Basal-plane Drude plasma energy, basal-plane product of resistivity and mean free path and volume per atom across crystals that contain calcium

This table holds calculated values of basal-plane Drude plasma energy, basal-plane product of resistivity and mean free path and volume per atom for 13 crystals that contain calcium. The calculations used PBEsol and were run in VASP. The mean atomic mass listed here is derived from the formula rather than calculated.

```
crystal   structure  basal-plane Drude plasma energy (eV)  basal-plane product of resistivity and mean free path (×10⁻¹⁶ Ω m²)  volume per atom (Å³)  mean atomic mass (u)
CaAl2Ge2      P-3m1                                  2.24                                                                 55.0                  21.2                 47.86
CaAl2Si2      P-3m1                                  2.60                                                                 43.9                  20.6                 30.04
CaAl2Pb2      P-3m1                                  3.16                                                                 34.7                  26.8                101.69
CaRu2P2      I4/mmm                                  3.88                                                                 20.3                  15.7                 60.83
CaFe2P2      I4/mmm                                  3.26                                                                 19.6                  13.9                 42.74
CaSi2Ge2      P-3m1                                  5.01                                                                 17.9                  20.7                 48.30
CaCu2Ge2     I4/mmm                                  5.41                                                                 14.7                  16.9                 62.49
SrCa2Hg3      P-3m1                                  5.13                                                                 13.9                  27.3                128.26
CaFe2Sb2     I4/mmm                                  3.38                                                                 13.8                  20.1                 79.06
CaZn5        P6/mmm                                  5.92                                                                 12.3                  16.8                 61.16
CaLi      CsCl type                                  5.36                                                                 11.1                  30.6                 23.51
CaPtO2         R-3m                                  4.34                                                                 10.3                  14.9                 66.79
CaNi2Ge2     I4/mmm                                  5.30                                                                  8.9                  16.1                 60.54
```

In most pairs of crystals, the one with the larger basal-plane product of resistivity and mean free path has the lower basal-plane Drude plasma energy. CaCu2Ge2 and CaPtO2 go against this tendency. CaCu2Ge2 has the larger basal-plane product of resistivity and mean free path (14.7 ×10⁻¹⁶ Ω m² against 10.3 ×10⁻¹⁶ Ω m²), yet its basal-plane Drude plasma energy, 5.41 eV, is higher than that of CaPtO2, 4.34 eV.

A further exception is CaSi2Ge2: its basal-plane product of resistivity and mean free path of 17.9 ×10⁻¹⁶ Ω m² is larger than the 13.8 ×10⁻¹⁶ Ω m² of CaFe2Sb2, yet its basal-plane Drude plasma energy (5.01 eV) is higher than that of CaFe2Sb2 (3.38 eV). Of all entries, CaAl2Ge2 has the largest basal-plane product of resistivity and mean free path, 55.0 ×10⁻¹⁶ Ω m², and CaNi2Ge2 the smallest, 8.9 ×10⁻¹⁶ Ω m².